### Volume per atom and density of crystals that contain magnesium

The volume per atom and density shown here for 15 crystals that contain magnesium were obtained by calculation, with PET-MAD-S 1.6+D3(BJ) as the method and UPET as the program. The mean atomic mass comes straight from the formula and is not an outcome of the calculations.

```json
[
  {"crystal": "MgZn3O4", "structure": "Pm-3m", "volume per atom (Å³)": 9.51, "density (g/cm³)": 6.21, "mean atomic mass (u)": 35.56},
  {"crystal": "Mg2CdO3", "structure": "C2/m", "volume per atom (Å³)": 10.47, "density (g/cm³)": 5.52, "mean atomic mass (u)": 34.84},
  {"crystal": "MgGaInO4", "structure": "R3m", "volume per atom (Å³)": 11.49, "density (g/cm³)": 5.63, "mean atomic mass (u)": 38.98},
  {"crystal": "MgSnO2", "structure": "P2_1/m", "volume per atom (Å³)": 15.65, "density (g/cm³)": 4.64, "mean atomic mass (u)": 43.75},
  {"crystal": "MgS", "structure": "rock salt", "volume per atom (Å³)": 17.33, "density (g/cm³)": 2.70, "mean atomic mass (u)": 28.18},
  {"crystal": "Mg2Zn3S5", "structure": "R3m", "volume per atom (Å³)": 20.47, "density (g/cm³)": 3.29, "mean atomic mass (u)": 40.51},
  {"crystal": "Mg2Si", "structure": "antifluorite", "volume per atom (Å³)": 20.76, "density (g/cm³)": 2.05, "mean atomic mass (u)": 25.56},
  {"crystal": "Mg4SiGe", "structure": "P4/mmm", "volume per atom (Å³)": 20.90, "density (g/cm³)": 2.62, "mean atomic mass (u)": 32.99},
  {"crystal": "Mg2Cd2HgS5", "structure": "R3m", "volume per atom (Å³)": 24.06, "density (g/cm³)": 4.38, "mean atomic mass (u)": 63.43},
  {"crystal": "MgHg4S5", "structure": "I-4", "volume per atom (Å³)": 25.02, "density (g/cm³)": 6.55, "mean atomic mass (u)": 98.70},
  {"crystal": "MgCdTeS", "structure": "Cm", "volume per atom (Å³)": 28.32, "density (g/cm³)": 4.35, "mean atomic mass (u)": 74.09},
  {"crystal": "MgTe", "structure": "R3m", "volume per atom (Å³)": 33.13, "density (g/cm³)": 3.81, "mean atomic mass (u)": 75.95},
  {"crystal": "MgI2", "structure": "CdI2 type", "volume per atom (Å³)": 33.79, "density (g/cm³)": 4.56, "mean atomic mass (u)": 92.70},
  {"crystal": "MgCdTe2", "structure": "P3m1", "volume per atom (Å³)": 33.83, "density (g/cm³)": 4.81, "mean atomic mass (u)": 97.98},
  {"crystal": "MgCdHg2Te4", "structure": "Pmm2", "volume per atom (Å³)": 34.31, "density (g/cm³)": 6.34, "mean atomic mass (u)": 131.04}
]
```

There is a tendency here: where the volume per atom is larger, the mean atomic mass is mostly higher as well. One exception is Mg2Si compared with MgZn3O4. Although the volume per atom of Mg2Si is larger, at 20.76 Å³ against 9.51 Å³, its mean atomic mass of 25.56 u is lower than the 35.56 u of MgZn3O4. Mg4SiGe and MgSnO2 also fail to follow the pattern. The values 20.90 Å³ and 15.65 Å³ give Mg4SiGe the larger volume per atom, but Mg4SiGe reaches a mean atomic mass of 32.99 u, which is lower than the 43.75 u of MgSnO2. Of all the crystals listed, MgCdHg2Te4 has the largest volume per atom (34.31 Å³) and MgZn3O4 the smallest (9.51 Å³). If we separate out the 4 crystals that contain oxygen, their mean volume per atom is 11.78 Å³, against 26.54 Å³ for the rest.